# Mean nearest-neighbour distance and formation energy for a set of crystals of space group R3m

Calculations with PET-OMat-S, carried out in UPET, provide the mean nearest-neighbour distance and formation energy of the 13 crystals of space group R3m listed in the table below.

| crystal | mean nearest-neighbour distance (Å) | formation energy (eV/atom) |
|---|---|---|
| Ta2Si3Ge3C2 | 2.1835 | 0.32 |
| Nb3V3Ru2 | 2.6607 | -0.18 |
| Nb3AlCo8 | 2.4757 | -0.20 |
| Ga2In5As3P4 | 2.5469 | -0.23 |
| In3Pd3Sn2 | 2.8151 | -0.25 |
| AlIn4P5 | 2.5129 | -0.29 |
| Hg3Pb5Se4S4 | 2.7730 | -0.31 |
| Tl3AsSe3 | 2.7584 | -0.32 |
| Tl3AsS3 | 2.6165 | -0.32 |
| ZnAlSbS | 2.4432 | -0.43 |
| LiAuI2 | 2.7956 | -0.69 |
| Sc2AlIn2N5 | 2.2297 | -0.86 |
| Hf6NbC4N3 | 2.2707 | -1.26 |

Within this table, the formation energy and the mean nearest-neighbour distance show no clear relation to each other. Of the crystals in the table, Ta2Si3Ge3C2 has the highest formation energy (0.32 eV/atom) and Hf6NbC4N3 the lowest (-1.26 eV/atom).